The table lists longitudinal speed of sound and birefringence for 9 crystals of space group P4mm, all calculated with PBE in VASP.

| crystal | longitudinal speed of sound (km/s) | birefringence, extraordinary less ordinary index |
|---|---|---|
| BaCaTi2O6 | 4.99 | -0.1845 |
| Sr2HfTiO6 | 6.36 | -0.0775 |
| CsRbClF | 2.58 | -0.0051 |
| KNaLi2Se2 | 3.86 | -0.0314 |
| CsRbICl | 2.13 | -0.0121 |
| Ba2ZrTiO6 | 6.45 | -0.1033 |
| Ti2SnPbO6 | 4.24 | -0.0301 |
| TiSnPb2O6 | 3.80 | -0.0970 |
| RbTaO3 | 4.80 | -0.1968 |

- CsRbClF has the highest birefringence, at -0.0051. RbTaO3 has the lowest, at -0.1968.
- In crystals whose longitudinal speed of sound is higher, the birefringence is mostly lower.
- Sr2HfTiO6 goes against this: its longitudinal speed of sound is higher than that of RbTaO3 (6.36 km/s against 4.80 km/s), yet its birefringence of -0.0775 is higher than the -0.1968 of RbTaO3.
- Averaged over the 6 crystals that contain oxygen, the birefringence is -0.1149. The remaining crystals average -0.0162.